The table below lists the density, mean nearest-neighbour distance and density of states near the Fermi level of 6 crystals that contain gallium, calculated with optB86b-vdW in VASP.

<table>
<tr><th>crystal</th><th>structure</th><th>density (g/cm³)</th><th>mean nearest-neighbour distance (Å)</th><th>DOS within 0.2 eV of the Fermi level (states/eV per atom)</th></tr>
<tr><td>CsGaCl3</td><td>cubic perovskite</td><td>3.79</td><td>2.7794</td><td>0.2</td></tr>
<tr><td>Ga2Cd3Pt3</td><td>Pmm2</td><td>12.20</td><td>2.6119</td><td>0.3</td></tr>
<tr><td>GaNi4Ge3</td><td>Im-3m</td><td>8.56</td><td>2.5433</td><td>0.4</td></tr>
<tr><td>GaGe</td><td>zinc blende</td><td>5.00</td><td>2.4854</td><td>0.6</td></tr>
<tr><td>Mn3GaCo3Sn</td><td>P4mm</td><td>8.76</td><td>2.4792</td><td>1.1</td></tr>
<tr><td>Mn3GaCo3Pb</td><td>P4mm</td><td>9.65</td><td>2.5123</td><td>1.1</td></tr>
</table>

A higher density of states near the Fermi level mostly goes together with a smaller mean nearest-neighbour distance in this table. The tendency does not hold for Mn3GaCo3Pb and GaGe: with 1.1 states/eV per atom the density of states near the Fermi level of Mn3GaCo3Pb is higher than the 0.6 states/eV per atom of GaGe, while the mean nearest-neighbour distance of Mn3GaCo3Pb, 2.5123 Å, is larger than that of GaGe, 2.4854 Å.